For this table I ran SIESTA 5.4.2 with BLYP on 7 films with (010) faces and took their band gap, electron affinity and ionisation energy from the output. The structures themselves come from an earlier relaxation with PBE.

| crystal | crystal structure | film | band gap (eV) | electron affinity (eV) | ionisation energy (eV) |
|---|---|---|---|---|---|
| TiGeO4(010) | Cmmm | 16.3 Å | 0.98 | 6.3 | 7.274 |
| MgV2O6(010) | C2/m | 5.2 Å | 2.51 | 4.8 | 7.348 |
| AlGaIn2N4(010) | Cm | 6.7 Å | 1.09 | 4.1 | 5.186 |
| Sc2GeTe3Se(010) | Imm2 | 8.8 Å | 0.52 | 3.7 | 4.233 |
| YTaO4(010) | C2/c | 11.1 Å | 3.68 | 3.1 | 6.741 |
| YSc4N5(010) | Immm | 9.2 Å | 0.21 | 2.7 | 2.862 |
| Li2ZrO3(010) | C2/c | 13.6 Å | 2.86 | 2.2 | 5.033 |

As far as I can see, electron affinity and ionisation energy tend to rise together here. I'd point out TiGeO4(010) and MgV2O6(010) as a counterexample. TiGeO4(010) has an electron affinity of 6.3 eV and MgV2O6(010) one of 4.8 eV, while their ionisation energies are 7.274 eV and 7.348 eV, so the ionisation energy of TiGeO4(010) is lower.